# Calculated volume per atom and density for crystals that contain carbon

For each of 14 crystals that contain carbon, the volume per atom and density were calculated with PBE, using the unnamed code, and are entered in the table.

```
crystal              volume per atom (Å³)  density (g/cm³)
Pt2C (antifluorite)                 13.36            16.66
NaBe6C3 (Cmmm)                      15.96             1.18
Cr2AlC (P4/mmm)                     12.91             4.60
Ti3C (P-3m1)                        14.40             4.49
TiC2 (Cmcm)                          8.18             4.86
Sc3C (I4/mmm)                       16.94             3.60
SiC4 (P6_3/mmc)                     14.11             1.79
SiC2 (Fmmm)                         12.24             2.36
Fe3PdC (Pm-3m)                      10.67             8.90
Hf4C (P4/mmm)                       19.55            12.34
Si2C (P3_112)                       14.29             2.64
Hf3C (Cu3Au type)                   17.08            13.31
Y3C2 (Cmmm)                         20.83             4.63
B3C2 (R-3m)                          9.38             2.00
```

Y3C2 has the largest volume per atom, at 20.83 Å³. TiC2 has the smallest, at 8.18 Å³. Between the volume per atom and the density there is no clear connection in this set. Density follows from mean atomic mass divided by volume per atom. With mass in u and volume in Å³, multiply by 1.6605 for g/cm³. Similar volume per atom, different density: Sc3C has 16.94 Å³ and 3.60 g/cm³, Hf3C has 17.08 Å³ and 13.31 g/cm³.